Below are band gap and effective electron mass for 9 crystals that contain calcium. They come from calculations with LAK, carried out in VASP. These calculations start from structures relaxed earlier with PBE. The mean atomic mass needs no calculation, since it follows from the formula of each crystal.

| crystal | structure | band gap (eV) | mean atomic mass (u) | electron mass (mₑ) |
|---|---|---|---|---|
| CaIn2Se4 | I-42m | 1.7 | 83.66 | 0.21 |
| CaIn2AsP | P6_3mc | 0.8 | 75.12 | 0.25 |
| Ba2CaHf3O9 | Amm2 | 4.4 | 66.28 | 0.65 |
| Ca2PbCl6 | P-3m1 | 4.6 | 55.56 | 0.83 |
| Ba2CaSn3O9 | Amm2 | 1.8 | 54.32 | 0.21 |
| CaY2S4 | spinel | 3.2 | 49.45 | 0.55 |
| Ca2TiSnO6 | Amm2 | 3.2 | 34.27 | 0.65 |
| Ca3Ti2SnO9 | Amm2 | 3.0 | 31.91 | 1.07 |
| Ca2ScVO6 | I4/m | 2.0 | 27.20 | 1.16 |

Crystals with a larger effective electron mass tend to have a lower mean atomic mass, though not in every case. For Ba2CaHf3O9 and Ba2CaSn3O9 the order is different: Ba2CaHf3O9 has the larger effective electron mass (0.65 mₑ versus 0.21 mₑ), while its mean atomic mass (66.28 u) is higher than that of Ba2CaSn3O9 (54.32 u).